The table lists the volume per atom and density of 6 crystals of three elements, calculated with PET-MAD-S 1.6 in UPET. The mean atomic mass requires no calculation, since it is fixed by the chemical formula.

```
crystal,structure,volume per atom (Å³),mean atomic mass (u),density (g/cm³)
TaBiSe4,Cmmm,28.1,117.6,6.963
Ga2In3As5,R3m,26.2,85.9,5.437
Si2Ge3Sn3,P3m1,26.6,78.8,4.909
NbMo3N4,P-3m1,10.2,54.6,8.879
LaBO3,P2_1/m,12.8,39.5,5.130
SnSiO4,I-4,18.1,35.1,3.221
```

A larger volume per atom generally goes with a higher mean atomic mass in this set. The tendency does not hold for SnSiO4 relative to NbMo3N4: with 18.1 Å³ against 10.2 Å³, SnSiO4 has the larger volume per atom, but its mean atomic mass of 35.1 u is lower than that of NbMo3N4, 54.6 u. The volume per atom ranges from 10.2 Å³ for NbMo3N4 to 28.1 Å³ for TaBiSe4.